Computed formation energy and net spin moment per atom of selected crystals of space group Pm

The table below lists the formation energy and net spin moment per atom of 8 crystals of space group Pm, as calculated with PBEsol in GPAW. No calculation enters the mean atomic mass, which is determined by the formula of each crystal.

| crystal | mean atomic mass (u) | formation energy (eV/atom) | net moment per atom (μB) |
|---|---|---|---|
| Zr4HfVN6 | 56.5 | -1.775 | 0.07 |
| Cr3GaFe3Bi | 75.3 | 0.290 | 0.90 |
| Co6NiPd | 64.8 | 0.060 | 1.37 |
| Mn3FeCo4P4 | 48.4 | -0.674 | 0.88 |
| MnFe2PtB4 | 50.6 | -0.298 | 0.44 |
| MnAl5Co2AuPt | 70.0 | -0.520 | 0.12 |
| Cd3CuSn2O8 | 54.7 | -1.253 | 0.07 |
| Fe3CoNi4 | 57.7 | 0.004 | 1.44 |

A tendency can be seen for the formation energy to be higher in those crystals whose net spin moment per atom is larger. Fe3CoNi4 and Cr3GaFe3Bi illustrate that the relation is not strict: Fe3CoNi4 has the larger net spin moment per atom of the two (1.44 μB against 0.90 μB), yet the lower formation energy (0.004 eV/atom against 0.290 eV/atom). Separating the 4 crystals that contain iron from the others gives mean formation energy values of -0.170 eV/atom and -0.872 eV/atom respectively.